## Density of states near the Fermi level and lattice parameter a of crystals of the WC type

Calculated values of the density of states near the Fermi level and lattice parameter a are reported for 14 crystals of the WC type. CP2K 2026.2 was used throughout, with PBE as the method.

```
crystal  DOS within 0.2 eV of the Fermi level (states/eV per atom)   a (Å)
YZr                                                          1.512  3.4226
FeCo                                                         1.391  2.4994
TiAl                                                         1.259  2.8804
AgIr                                                         1.159  2.7472
CoMo                                                         1.071  2.6998
RhMo                                                         0.966  2.7787
IrMo                                                         0.784  2.7778
AgMo                                                         0.754  2.7750
AlRh                                                         0.709  2.9309
LiIr                                                         0.667  2.6632
MgIn                                                         0.439  3.4181
InHg                                                         0.423  3.5841
SiC                                                          0.283  2.8582
BN                                                           0.218  2.4796
```

The lattice parameter a does not vary in any systematic way with the density of states near the Fermi level for these crystals. Along the series CoMo 2.6998 Å, RhMo 2.7787 Å, IrMo 2.7778 Å, in which one element is exchanged for the one below it in the same group, the lattice parameter a does not follow a monotonic course. The largest lattice parameter a in the table is found for InHg (3.5841 Å), and the smallest for BN (2.4796 Å).